## Computed band gap and mean nearest-neighbour distance for crystals of space group I4_1/amd

Calculated values of band gap and mean nearest-neighbour distance for 9 crystals of space group I4_1/amd are collected in the table. All calculations used LDA and were run in SIESTA.

```
crystal  band gap (eV)  mean nearest-neighbour distance (Å)
TiO2              2.03                                1.915
SrCu2O2           1.69                                1.939
BaCu2O2           1.35                                1.967
CaCu2O2           1.28                                1.911
LiAg              0.00                                2.692
Ge                0.00                                2.664
ZrS2              0.00                                2.508
Ge2Sn             0.00                                2.544
HfNbO4            0.00                                2.140
```

- Among these crystals, the mean nearest-neighbour distance is largest for LiAg (2.692 Å) and smallest for CaCu2O2 (1.911 Å).
- Ordered by mean nearest-neighbour distance, the crystals fall roughly into the reverse order of band gap.
- One departure from this trend concerns SrCu2O2 and CaCu2O2. Although the mean nearest-neighbour distance of SrCu2O2 is larger (1.939 Å versus 1.911 Å), its band gap is larger (1.69 eV versus 1.28 eV).